**A survey of mean nearest-neighbour distance, electron affinity, minimum direct gap and surface energy in films with (010) faces that contain carbon**

What follows is a table of 9 films with (010) faces that contain carbon, each given with its mean nearest-neighbour distance, electron affinity, minimum direct gap and surface energy. None of these figures was measured: they come from calculations with PBE, carried out in GPAW 26.7.0.

| crystal | crystal structure | film | mean nearest-neighbour distance (Å) | electron affinity (eV) | minimum direct gap (eV) | surface energy (J/m²) |
|---|---|---|---|---|---|---|
| SiGe2C3(010) | Cm | 6.4 Å | 1.717 | 4.4 | 0.595 | 0.99 |
| HfTi2Si3C6(010) | Cm | 9.7 Å | 1.917 | 3.6 | 0.838 | 1.76 |
| Si3Ge5C2(010) | Cm | 7.3 Å | 2.118 | 4.5 | 0.434 | 0.83 |
| Si6GeC(010) | Cm | 3.7 Å | 2.068 | 4.4 | 0.830 | 0.91 |
| Si2GeC(010) | Cm | 6.9 Å | 1.989 | 4.6 | 0.452 | 0.99 |
| Si3GeC4(010) | Cm | 7.1 Å | 1.743 | 4.6 | 0.364 | 0.93 |
| KYC4(010) | C2/m | 9.7 Å | 1.749 | 3.0 | 2.476 | 0.62 |
| LiBC5(010) | Amm2 | 11.5 Å | 1.528 | 5.0 | 1.133 | 3.18 |
| Si3Ge3SnC(010) | Cm | 3.8 Å | 2.141 | 4.2 | 0.851 | 0.61 |

The largest mean nearest-neighbour distance in the table belongs to Si3Ge3SnC(010) (2.141 Å), the smallest to LiBC5(010) (1.528 Å). Broadly speaking, surface energy and mean nearest-neighbour distance move in opposite directions in this table. One departure from the rule concerns HfTi2Si3C6(010) and Si3GeC4(010). Although HfTi2Si3C6(010) has the higher surface energy (1.76 J/m², compared with 0.93 J/m²), its mean nearest-neighbour distance of 1.917 Å is larger than the 1.743 Å of Si3GeC4(010). Si6GeC(010) and KYC4(010) form another exception: Si6GeC(010) has the higher surface energy (0.91 J/m² against 0.62 J/m²), yet its mean nearest-neighbour distance of 2.068 Å is larger than the 1.749 Å of KYC4(010).